Calculated mean nearest-neighbour distance and density for crystals of three elements

PBE calculations with Quantum ESPRESSO 7.5 were performed for 16 crystals of three elements, and the resulting mean nearest-neighbour distance and density are given in the table.

\begin{tabular}{lrr}
\hline
crystal & mean nearest-neighbour distance (Å) & density (g/cm³) \\
\hline
ZnIr2B2 (I4/mmm) & 2.237 & 13.8 \\
PdPtF8 (C2) & 1.926 & 5.5 \\
Cd3SeS2 (I-4m2) & 2.594 & 4.9 \\
ZrNbO4 (Pc) & 2.078 & 6.0 \\
TiMoN (I4\_1md) & 2.055 & 7.2 \\
MgZn3O4 (Amm2) & 1.967 & 4.6 \\
ScHfB4 (Pmmm) & 2.049 & 7.4 \\
Be2CdGe2 (P4/nmm) & 2.490 & 5.8 \\
LiFeP (P4/nmm) & 2.347 & 3.9 \\
ZrTiN (Cmmm) & 2.158 & 5.9 \\
KBaI3 (Pnma) & 3.469 & 3.6 \\
Zr2W3N5 (R-3m) & 2.190 & 12.2 \\
GeCO4 (Cc) & 1.514 & 3.2 \\
B4Sb3As (P-43m) & 2.191 & 5.8 \\
WBrN (Cmmm) & 2.211 & 9.2 \\
RbZnF3 (cubic perovskite) & 2.266 & 4.7 \\
\hline
\end{tabular}

The density and the mean nearest-neighbour distance of the listed crystals do not appear to be correlated in any clear way. The mean nearest-neighbour distances range from 1.514 Å for GeCO4 to 3.469 Å for KBaI3. Calculated with PBE, volumes typically exceed the measured ones a little, so the densities fall slightly short.